# Outward shift of the neighbours, maximum shift of a host atom and defect formation energy for a set of germanium vacancies in crystals that contain germanium

Here we consider 16 germanium vacancies in crystals that contain germanium and report their outward shift of the neighbours, maximum shift of a host atom and defect formation energy, which were calculated at the r2SCAN level with VASP.

| crystal | crystal structure | defect | mean outward shift of neighbours (Å) | max. shift of a host atom (Å) | defect formation energy (eV) |
|---|---|---|---|---|---|
| Si4Ge3Sn | Pmm2 | Ge vacancy (site 1 of 2), cell of 31 atoms | -0.66 | 2.5 | 2.09 |
| Si10Ge12SnPb | P1 | Ge vacancy (site 6 of 12), cell of 23 atoms | -0.48 | 2.0 | 2.73 |
| Si6GeSn | R3m | Ge vacancy, cell of 31 atoms | -0.37 | 1.2 | 2.72 |
| Si6Ge | R3m | Ge vacancy (site 1 of 2), cell of 41 atoms | -0.33 | 0.6 | 3.77 |
| GeSn | P-3m1 | Ge vacancy (next to 1 Ge and 3 Sn), cell of 31 atoms | -0.23 | 0.6 | 1.84 |
| Si5GeSn2 | Cmm2 | Ge vacancy, cell of 31 atoms | -0.16 | 0.5 | 2.42 |
| Si3Ge2SnN8 | Pm | Ge vacancy (site 2 of 2), cell of 27 atoms | 0.20 | 0.4 | 8.87 |
| SiGe | I-4m2 | Ge vacancy (next to 4 Ge), cell of 29 atoms | -0.33 | 0.4 | 3.00 |
| Si2GeSn | P-4m2 | Ge vacancy, cell of 31 atoms | -0.34 | 0.4 | 3.79 |
| YTaGe2O8 | I-4m2 | Ge vacancy (site 2 of 2), cell of 35 atoms | 0.07 | 0.3 | 10.40 |
| Ge7Sn | P3m1 | Ge vacancy (site 1 of 7), cell of 31 atoms | -0.23 | 0.3 | 2.52 |
| Si2Ge3C | P3m1 | Ge vacancy (next to 3 Ge and 1 Si), cell of 23 atoms | -0.19 | 0.2 | 1.91 |
| W2Si3Ge | Amm2 | Ge vacancy, cell of 35 atoms | -0.05 | 0.2 | 1.80 |
| Ge | Pm-3m | Ge vacancy, cell of 31 atoms | 0.10 | 0.1 | 0.54 |
| Ti4Si3Ge | Fmmm | Ge vacancy, cell of 31 atoms | -0.05 | 0.1 | 1.83 |
| Nb3Ge | Pm-3n | Ge vacancy, cell of 31 atoms | 0.02 | 0.0 | 3.23 |

The defect formation energy does not follow the maximum shift of a host atom in any recognizable way across these crystals. Of all entries, the Ge vacancy in YTaGe2O8 shows the highest defect formation energy and the Ge vacancy in Ge the lowest. Each defect is treated as neutral, and its energy is defined relative to the pure elements, with which atoms are exchanged.